**Crystals that contain tin, calculated density and formation energy**

Each row gives density and formation energy for one of 10 crystals that contain tin. The values come from LDA calculations in VASP 6.6.1. The calculations say nothing about whether each crystal can be made. Some of them exist only on paper.

```
crystal             density (g/cm³)  formation energy (eV/atom)
MgTiSnO5 (Cmc2_1)               4.7                     -2.8080
WSnO5 (I4mm)                    4.9                     -1.9962
TiSnSO2 (Pmm2)                  5.2                     -1.9779
Ba6SnPbO2 (P4/mmm)              6.3                     -1.5658
ZnSnO2 (P4mm)                   5.6                     -1.4036
InNiSn (Cm)                     8.6                     -0.2473
CoNi3Sn8 (P4/mmm)               8.6                     -0.2289
Ni3Sn (Fm-3m)                  10.1                     -0.1923
Al2PdSn2 (P-3m1)                6.5                     -0.1850
AlCu2Sn (P-6m2)                 7.0                     -0.0637
```

- For Ni3Sn the density is 10.1 g/cm³, the highest value here. For MgTiSnO5 it is 4.7 g/cm³, the lowest value.
- In most cases, the crystal with the higher density also has the higher formation energy.
- InNiSn and Al2PdSn2 go against this tendency. InNiSn has the higher density of the two (8.6 g/cm³ against 6.5 g/cm³). Yet its formation energy is lower: -0.2473 eV/atom against -0.1850 eV/atom.
- Splitting the table, the 3 crystals that contain nickel average 9.1 g/cm³ in density. The others average 5.7 g/cm³.